**Calculated values of electron affinity and minimum direct gap for films with (010) faces**

Calculations with SCAN, carried out in VASP, gave the electron affinity and minimum direct gap of 13 films with (010) faces shown in the table. All crystal structures had been relaxed with PBEsol before these calculations.

```
crystal,crystal structure,film,electron affinity (eV),minimum direct gap (eV)
ZrHfO4(010),Pc,5.0 Å,3.71,4.0
NaLiSb2Se4(010),Cm,8.6 Å,4.58,0.5
Al2Ga3Sb4As(010),Cm,8.6 Å,4.08,1.0
Na2Zn2S3(010),P2_1/c,3.5 Å,1.86,3.1
Al2In3SbP4(010),Cm,6.2 Å,4.73,1.0
SiGe(010),Imm2,"6.5 Å, H-capped",3.80,1.4
TiO2(010),P2_1/c,4.9 Å,3.75,3.3
SrSiN2(010),P2_1/c,10.9 Å,1.26,2.6
GaInN2(010),Cm,8.4 Å,4.67,1.0
GaIn4AsP4(010),Cm,4.1 Å,3.65,1.9
CaH2(010),Pnma,3.5 Å,1.53,4.0
GaIn3N4(010),Cm,8.6 Å,4.85,0.8
Zn3Hg2SeS4(010),Imm2,7.9 Å,4.31,1.2
```

The crystals SiGe(010) and TiO2(010) had nearly the same electron affinity (3.80 eV and 3.75 eV) but clearly different values of minimum direct gap (1.4 eV and 3.3 eV). The minimum direct gap tended to be smaller where the electron affinity was larger, with some exceptions. An exception was ZrHfO4(010), whose electron affinity of 3.71 eV exceeded the 1.26 eV of SrSiN2(010), while its minimum direct gap of 4.0 eV was larger than the 2.6 eV of SrSiN2(010). The 3 crystals that contain antimony had a mean minimum direct gap of 0.8 eV, compared with 2.3 eV for the remainder.